### Table of defect formation energy and gap between filled and empty levels for tellurium vacancies in crystals that contain tellurium

For 13 tellurium vacancies in crystals that contain tellurium we computed the defect formation energy and gap between filled and empty levels with r2SCAN in VASP, and the results are collected in the table.

| crystal | crystal structure | defect | defect formation energy (eV) | gap between filled and empty levels (eV) |
|---|---|---|---|---|
| BiSbTe3 | – | Te vacancy (next to 4 Bi and 2 Sb), sheet, cell of 19 atoms | 1.961 | 0.157 |
| Ge2SnTe2Se | P3m1 | Te vacancy (6-fold site), cell of 23 atoms | 1.879 | 0.364 |
| InBi2SbTe6 | – | Te vacancy (next to 2 Bi and 1 In), sheet, cell of 19 atoms | 1.392 | 0.472 |
| Cd5Te2SeS2 | R3m | Te vacancy (site 1 of 2), cell of 29 atoms | 2.344 | 0.685 |
| HgCdTe2 | Cm | Te vacancy (site 6 of 6), cell of 35 atoms | 1.678 | 0.704 |
| Bi5SbTe9 | – | Te vacancy (site 7 of 9), sheet, cell of 29 atoms | 1.562 | 0.836 |
| KInTe2 | I4/mcm | Te vacancy, cell of 31 atoms | 2.229 | 1.062 |
| Li2Cu2TeSe | P4mm | Te vacancy, cell of 23 atoms | 2.291 | 1.065 |
| Cd4HgTe4Se | Imm2 | Te vacancy (next to 4 Cd), cell of 29 atoms | 2.814 | 1.105 |
| Cs2MnTe2 | Ibam | Te vacancy, cell of 29 atoms | 3.817 | 1.404 |
| Mg2Zn4Te5Se | P3m1 | Te vacancy (site 4 of 5), cell of 35 atoms | 3.504 | 1.406 |
| Zn5CdTe6 | Cm | Te vacancy (site 5 of 6), cell of 23 atoms | 2.997 | 1.421 |
| ZnCd3Te4 | P-43m | Te vacancy, cell of 31 atoms | 2.742 | 1.605 |

Most crystals with a higher defect formation energy also show a larger gap between filled and empty levels, but this holds as a tendency rather than a rule. The tendency does not hold for the Te vacancy in BiSbTe3 and the Te vacancy in Bi5SbTe9. The defect formation energy of the Te vacancy in BiSbTe3 is higher, 1.961 eV compared with 1.562 eV, but its gap between filled and empty levels, 0.157 eV, is smaller than that of the Te vacancy in Bi5SbTe9, 0.836 eV.

We see the same kind of deviation for the Te vacancy in Cs2MnTe2 relative to the Te vacancy in ZnCd3Te4. Its defect formation energy is higher (3.817 eV, compared with 2.742 eV for the Te vacancy in ZnCd3Te4), and still its gap between filled and empty levels is smaller, at 1.404 eV as opposed to 1.605 eV. Sorted from the largest gap between filled and empty levels to the smallest gap between filled and empty levels, the list starts with the Te vacancy in ZnCd3Te4 at 1.605 eV and ends with the Te vacancy in BiSbTe3 at 0.157 eV. If we split the table into the 3 crystals that contain zinc and the rest, the mean gap between filled and empty levels comes out at 1.477 eV and 0.785 eV respectively.

The defects are neutral, and their energies refer to atoms exchanged with the pure elements.